### Films that contain indium, ionisation energy and band gap

For 8 films that contain indium I ran HSE06@PBE calculations in GPAW 26.7.0 to get the ionisation energy and band gap. The values are in the table. Geometries: relaxed earlier with PBEsol, then kept fixed for these calculations.

```
crystal         crystal structure    film  ionisation energy (eV)  band gap (eV)
InAlSb2(11-20)               P3m1   6.7 Å                   5.243          0.978
InP(10-10)               wurtzite  10.8 Å                   5.532          1.687
GaInP2(11-20)                 R3m   6.0 Å                   5.679          1.089
GaInTe5(100)                  I-4  15.9 Å                   5.774          1.544
AlIn2P3(100)                I-4m2   4.1 Å                   5.913          2.454
GaInN2(010)                Pmc2_1   5.8 Å                   5.986          1.818
LiInS2(11-20)                 R3m   3.8 Å                   7.076          4.003
In2O3(0001)                  R-3c  12.1 Å                   7.531          2.711
```

As a rough rule, a larger band gap comes with a higher ionisation energy in these crystals. One exception is InP(10-10): its band gap is larger than that of GaInP2(11-20) (1.687 eV against 1.089 eV), yet its ionisation energy is lower (5.532 eV against 5.679 eV).